The minimum direct gap and ionisation energy of films with (110) faces

We calculated the minimum direct gap and ionisation energy of 8 films with (110) faces with PBEsol, using VASP, and collect the results here.

| crystal | crystal structure | film | minimum direct gap (eV) | ionisation energy (eV) |
|---|---|---|---|---|
| Ge(110) | diamond | 16.1 Å, H-capped | 0.68 | 4.246 |
| Sn(110) | Ia-3 | 8.4 Å, H-capped | 0.15 | 4.465 |
| Pb2SeS(110) | P2/m | 7.4 Å | 0.89 | 5.043 |
| BeSnP2(110) | – | 10 Å, P at the surface | 0.70 | 5.237 |
| BAs(110) | zinc blende | 6.7 Å | 1.55 | 5.249 |
| AlCuSe2(110) | I-42d | 7.9 Å | 1.59 | 5.384 |
| TaNO(110) | P2_1/c | 3.5 Å | 1.76 | 5.744 |
| GaN(110) | – | 10 Å, Ga at the surface | 1.66 | 5.842 |

As a rule, the ionisation energy is higher where the minimum direct gap is larger, with some exceptions. Compare Ge(110) and Sn(110). The minimum direct gap is larger for Ge(110) (0.68 eV against 0.15 eV), but the ionisation energy of Ge(110) is lower (4.246 eV against 4.465 eV), contrary to the trend. The minimum direct gap is largest for TaNO(110), with 1.76 eV, and smallest for Sn(110), with 0.15 eV.